### Crystals of three elements: bulk moduli

The following table contains calculated values: the bulk moduli of 9 crystals of three elements, obtained with PBE0 in the unnamed code. The column with the mean atomic mass requires no calculation, since it is determined by the formula alone.

\begin{tabular}{lrr}
\hline
crystal & mean atomic mass (u) & bulk modulus (GPa) \\
\hline
LaAlO3 & 43 & 213 \\
BaZrO3 & 55 & 166 \\
RbZnF3 & 42 & 76 \\
BaSnO3 & 61 & 161 \\
TlCdF3 & 75 & 62 \\
CsPbF3 & 79 & 42 \\
CsHgBr3 & 115 & 27 \\
RbMnF3 & 39 & 66 \\
CsCdCl3 & 70 & 33 \\
\hline
\end{tabular}

As the bulk modulus increases, the mean atomic mass mostly decreases. An exception is BaZrO3. Its bulk modulus of 166 GPa exceeds the 66 GPa of RbMnF3, but its mean atomic mass, 55 u, is higher than that of RbMnF3, 39 u. Of the crystals listed, LaAlO3 has the highest bulk modulus, 213 GPa, and CsHgBr3 the lowest, 27 GPa. Averaged over the 3 crystals that contain oxygen, the bulk modulus is 180 GPa. For the remaining crystals the mean is 51 GPa.